Below are the formation energy and minimum direct gap of 11 crystals of space group Pmm2. The calculations used LDA as implemented in GPAW. Unlike the other columns, the mean atomic mass is fixed by the formula alone.

| crystal | formation energy (eV/atom) | mean atomic mass (u) | minimum direct gap (eV) |
|---|---|---|---|
| NbPb2BiO6 | -1.90 | 81.23 | 1.409 |
| LaNbPb2O6 | -2.46 | 74.22 | 1.903 |
| ZrSnPb2O6 | -2.26 | 72.03 | 2.497 |
| ScNbPb2O6 | -2.62 | 64.83 | 2.259 |
| BaZr2PbO6 | -3.24 | 62.30 | 3.607 |
| Hf3TiO8 | -3.69 | 59.28 | 2.844 |
| SrZr2PbO6 | -3.23 | 57.33 | 3.505 |
| CaZr2PbO6 | -3.19 | 52.57 | 3.341 |
| Zr3HfO8 | -3.87 | 48.35 | 4.166 |
| Zr3SiO8 | -3.47 | 35.81 | 3.029 |
| Al4AsP3 | -0.57 | 34.47 | 1.305 |

There is a tendency for the minimum direct gap to be smaller when the formation energy is higher. The tendency does not hold for SrZr2PbO6 and Hf3TiO8. Although SrZr2PbO6 has a higher formation energy (-3.23 eV/atom against -3.69 eV/atom), its minimum direct gap of 3.505 eV is larger than the 2.844 eV of Hf3TiO8.